### Crystals that contain nitrogen: density, density of states near the Fermi level and mean nearest-neighbour distance

For 11 crystals that contain nitrogen, density, density of states near the Fermi level and mean nearest-neighbour distance were calculated with BEEF-vdW, using VASP. The results are tabulated below.

```
crystal            density (g/cm³)  DOS within 0.2 eV of the Fermi level (states/eV per atom)  mean nearest-neighbour distance (Å)
TiW2CN2 (Cm)                 12.36                                                       0.10                                 2.17
BaZrN2 (R-3m)                 6.59                                                       0.14                                 2.43
TaAl2N3O (Immm)               5.62                                                       0.28                                 1.87
Zr3CN2 (Immm)                 6.94                                                       0.30                                 2.31
HfTaVN3 (P-6)                11.19                                                       0.35                                 2.11
Ti3CN2 (Immm)                 5.18                                                       0.38                                 2.13
HfNb3N4 (I4/mmm)              9.63                                                       0.49                                 2.22
Zr3N (P6_322)                 6.50                                                       0.68                                 2.27
V3CN2 (Immm)                  6.01                                                       0.77                                 2.04
Hf2N (CdI2 type)             13.14                                                       0.78                                 2.27
NiN (zinc blende)             5.85                                                       0.95                                 1.89
```

Within these crystals, density of states near the Fermi level says little about mean nearest-neighbour distance.